## Calculated mean nearest-neighbour distance and shear modulus of crystals that contain indium

The mean nearest-neighbour distance and shear modulus of 16 crystals that contain indium are listed in the table below. All values were calculated with LDA in CP2K 2026.2.

```
crystal      structure  mean nearest-neighbour distance (Å)  shear modulus (GPa)
NaInI4            P3m1                               3.0532                    4
In2TeSe            R3m                               2.7205                   15
GaInGe2Te6        P312                               2.5976                   15
InSe              C2/m                               2.6564                   18
In2S3            P-3m1                               2.5557                   22
Al2InBiAs2        P3m1                               2.5441                   23
AlGa2In3Sb6       P31m                               2.6763                   26
InP            WC type                               2.7521                   27
CuInS2           P-4m2                               2.3157                   28
In6SbAsP4         C222                               2.5676                   30
AlIn3SbAsP2         Cm                               2.4906                   31
GaIn2As3          P3m1                               2.5246                   32
Al2GaInS6           R3                               2.3813                   45
ScInN2            R-3m                               2.2454                  116
AlIn3N4          Pm-3m                               2.2598                  124
YSc2InN4        I4/mmm                               2.2848                  129
```

In most cases, the mean nearest-neighbour distance is smaller where the shear modulus is higher. Counter to the trend, InP shows a mean nearest-neighbour distance of 2.7521 Å, which is larger than the 2.5976 Å found for GaInGe2Te6, even though InP has the higher shear modulus (27 GPa against 15 GPa). The shear modulus is highest for YSc2InN4 (129 GPa) and lowest for NaInI4 (4 GPa).